# Computed density of states near the Fermi level and Fermi velocity across crystals of space group P3m1

For 13 crystals of space group P3m1, the density of states near the Fermi level and Fermi velocity were calculated with PBE using Elk 10.4.9, and the table gives the results. The crystal structures were relaxed beforehand with PBEsol. Of the quantities shown, the mean atomic mass is the one set by the formula alone.

```
crystal   mean atomic mass (u)  DOS within 0.2 eV of the Fermi level (states/eV per atom)  mean Fermi velocity (×10⁵ m/s)
VMoC                      53.0                                                       0.48                             4.7
ZnInNiBi                 112.0                                                       0.39                             8.1
NbVN2                     43.0                                                       0.53                             2.7
InAg                     111.3                                                       0.32                            10.3
GaBSbAs                   69.3                                                       0.41                             8.3
GaCuTeO                   69.2                                                       0.49                             4.4
NbWCN                     75.7                                                       0.25                             3.9
AlNiCu                    49.7                                                       0.53                             4.9
MnMoH                     50.6                                                       0.74                             2.9
NbMoSi                    72.3                                                       0.65                             5.5
NbCrCN                    42.7                                                       0.48                             2.7
GeSnPbC                  102.6                                                       0.51                             6.6
NbMoCN                    53.7                                                       0.30                             3.4
```

Where the mean atomic mass is higher, the Fermi velocity is usually higher too. NbWCN and AlNiCu run against this tendency: NbWCN has the higher mean atomic mass (75.7 u against 49.7 u), yet its Fermi velocity is lower, 3.9 ×10⁵ m/s against 4.9 ×10⁵ m/s. The Fermi velocity increases step by step along NbCrCN 2.7 ×10⁵ m/s, NbMoCN 3.4 ×10⁵ m/s, NbWCN 3.9 ×10⁵ m/s, where only one element changes down a group. Of the crystals listed, 4 contain nitrogen. Their mean Fermi velocity is 3.2 ×10⁵ m/s, while that of the others is 6.2 ×10⁵ m/s. The mean atomic mass barely differs between GaBSbAs (69.3 u) and GaCuTeO (69.2 u), while the Fermi velocity does: 8.3 ×10⁵ m/s against 4.4 ×10⁵ m/s.